This table covers 8 crystals of space group I4_1/amd. For each crystal it gives the refractive index and minimum direct gap. The values come from calculations with r2SCAN in the unnamed code.

```
crystal,long-wavelength refractive index,minimum direct gap (eV)
NbBO4,2.34,3.1
TiO2,2.45,2.9
LaVO4,1.98,3.5
ZrO2,2.03,4.7
SrCu2O2,2.36,2.1
LuVO4,2.04,3.3
ThO2,1.90,3.5
HfO2,1.97,5.3
```

The highest refractive index in the table belongs to TiO2, at 2.45. The lowest belongs to ThO2, at 1.90. Compare the minimum direct gap with the refractive index. Where the minimum direct gap is larger, the refractive index tends to be lower. An exception is ZrO2. Its minimum direct gap of 4.7 eV is larger than the 3.5 eV of ThO2. Its refractive index of 2.03 is higher than the 1.90 of ThO2. The series TiO2 2.45, ZrO2 2.03, HfO2 1.97 replaces one element by the next one down the group. Each step lowers the refractive index.